## Calculated effective electron mass, effective hole mass and volume per atom for crystals of three elements

For 6 crystals of three elements, the effective electron mass, effective hole mass and volume per atom were calculated at the rVV10 level using VASP. The results are collected in the following table.

```json
[
  {"crystal": "GeSnS2 (Pmc2_1)", "electron mass (mₑ)": 0.3, "hole mass (mₑ)": 0.719, "volume per atom (Å³)": 24.00},
  {"crystal": "PtSn3S8 (P-3m1)", "electron mass (mₑ)": 0.6, "hole mass (mₑ)": 2.060, "volume per atom (Å³)": 22.37},
  {"crystal": "C8NCl4 (P-1)", "electron mass (mₑ)": 3.2, "hole mass (mₑ)": 4.313, "volume per atom (Å³)": 15.48},
  {"crystal": "YAl3N4 (P-43m)", "electron mass (mₑ)": 0.3, "hole mass (mₑ)": 1.562, "volume per atom (Å³)": 12.53},
  {"crystal": "ScAl3N4 (P-43m)", "electron mass (mₑ)": 0.7, "hole mass (mₑ)": 2.117, "volume per atom (Å³)": 11.71},
  {"crystal": "MgBe3C8 (Immm)", "electron mass (mₑ)": 0.4, "hole mass (mₑ)": 0.900, "volume per atom (Å³)": 10.67}
]
```

Plotting the volume per atom against the effective electron mass for these entries gives no recognizable trend. The volume per atom is largest for GeSnS2 and smallest for MgBe3C8, at 24.00 Å³ and 10.67 Å³ respectively. The mean volume per atom is 13.24 Å³ over the 3 crystals that contain nitrogen and 19.01 Å³ over the rest.